Results for mean nearest-neighbour distance, density and formation energy of crystals that contain indium

The mean nearest-neighbour distance, density and formation energy of 15 crystals that contain indium have been calculated with MACE-MPA-0+D3(BJ), using MACE. The results are collected in the following table.

| crystal | structure | mean nearest-neighbour distance (Å) | density (g/cm³) | formation energy (eV/atom) |
|---|---|---|---|---|
| Al3InO6 | R-3 | 1.8894 | 4.61 | -2.8222 |
| Al2GaInN4 | P-42m | 1.9432 | 5.17 | -0.8950 |
| GaIn3Se2S2 | P3m1 | 2.5594 | 4.86 | -0.5504 |
| Al2GaInS6 | R3 | 2.3904 | 3.89 | -0.8869 |
| Ga2In2AsP3 | R3m | 2.4456 | 4.71 | -0.2414 |
| Zn3In3As2PTe3 | Cm | 2.5030 | 5.46 | -0.2871 |
| Ga2In6Te3Se5 | Pm | 2.6470 | 5.47 | -0.4120 |
| Ga2In2Sb3As | Pm | 2.6380 | 5.56 | -0.0888 |
| GaIn2Se2S | Cm | 2.5405 | 4.92 | -0.5456 |
| Sc2GaInSe6 | P-3m1 | 2.6361 | 4.86 | -0.9118 |
| Sc3InN4 | Pmmm | 2.2384 | 5.52 | -1.5448 |
| InPO4 | I4_1/amd | 1.6643 | 5.18 | -2.2138 |
| Al2In2Sb3As | Pmm2 | 2.6180 | 5.02 | -0.1006 |
| In2HgTe4 | I-4 | 2.8191 | 6.41 | -0.2487 |
| In8Se7S | R3m | 2.6301 | 5.21 | -0.5160 |

- The smallest mean nearest-neighbour distance was calculated for InPO4 and the largest for In2HgTe4, with values of 1.6643 Å and 2.8191 Å respectively.
- A tendency is seen for the mean nearest-neighbour distance to rise with the formation energy: a higher formation energy mostly goes with a larger mean nearest-neighbour distance.
- This tendency is not followed by Ga2In2AsP3 and Sc2GaInSe6. Although Ga2In2AsP3 has the higher formation energy (-0.2414 eV/atom, compared with -0.9118 eV/atom for Sc2GaInSe6), its mean nearest-neighbour distance of 2.4456 Å is smaller than the 2.6361 Å of Sc2GaInSe6.
- A further exception is found for Al2In2Sb3As and Ga2In6Te3Se5: the formation energy of Al2In2Sb3As is higher (-0.1006 eV/atom against -0.4120 eV/atom), yet its mean nearest-neighbour distance is smaller (2.6180 Å against 2.6470 Å).
- For Al2GaInN4 and Sc2GaInSe6, the formation energies of -0.8950 eV/atom and -0.9118 eV/atom are close, whereas the mean nearest-neighbour distances, 1.9432 Å and 2.6361 Å, are not.